Table of maximum shift of a host atom, maximum atomic spin moment and outward shift of the neighbours for point defects in crystals that contain nickel

This entry collects 9 point defects in crystals that contain nickel. For each one I list the maximum shift of a host atom, maximum atomic spin moment and outward shift of the neighbours, calculated in VASP at the PBEsol level.

| crystal | crystal structure | defect | max. shift of a host atom (Å) | max. spin moment of an atom (μB) | mean outward shift of neighbours (Å) |
|---|---|---|---|---|---|
| MnInNi2 | Heusler | In-on-Mn antisite, cell of 32 atoms | 0.0 | 3.476 | 0.04 |
| MnFeNi6 | Fm-3m | Ni-on-Fe antisite, cell of 32 atoms | 0.0 | 3.147 | 0.00 |
| Li2FeNiO4 | I-4m2 | Ni vacancy, cell of 31 atoms | 0.1 | 2.780 | 0.11 |
| Fe3Ni | Cu3Au type | Ni vacancy, cell of 31 atoms | 0.1 | 2.212 | −0.08 |
| CoNi | R-3m | Co vacancy, cell of 31 atoms | 0.0 | 1.671 | −0.03 |
| NiO | R-3m | Ni vacancy, cell of 27 atoms | 0.2 | 1.265 | 0.18 |
| CaNi2O4 | I4_1/a | Ni vacancy, cell of 27 atoms | 1.3 | 0.671 | 0.16 |
| Ni7Ag | Fm-3m | Ni vacancy (next to 2 Ag and 10 Ni), cell of 31 atoms | 0.2 | 0.630 | −0.01 |
| KNiPS4 | P4_2/mnm | P vacancy, cell of 27 atoms | 1.7 | 0.342 | −0.37 |

The maximum atomic spin moment of the In-on-Mn antisite in MnInNi2, 3.476 μB, is the largest maximum atomic spin moment here, while that of the P vacancy in KNiPS4, 0.342 μB, is the smallest maximum atomic spin moment. As a rough rule, a larger maximum shift of a host atom comes with a smaller maximum atomic spin moment in these crystals. The Ni vacancy in Li2FeNiO4 and the Co vacancy in CoNi do not fit the trend: maximum shift of a host atom 0.1 Å against 0.0 Å, yet maximum atomic spin moment 2.780 μB against 1.671 μB, so the maximum atomic spin moment of the Ni vacancy in Li2FeNiO4 is larger. I split the table: the 3 crystals that contain iron average 2.713 μB in maximum atomic spin moment, the remaining ones 1.343 μB.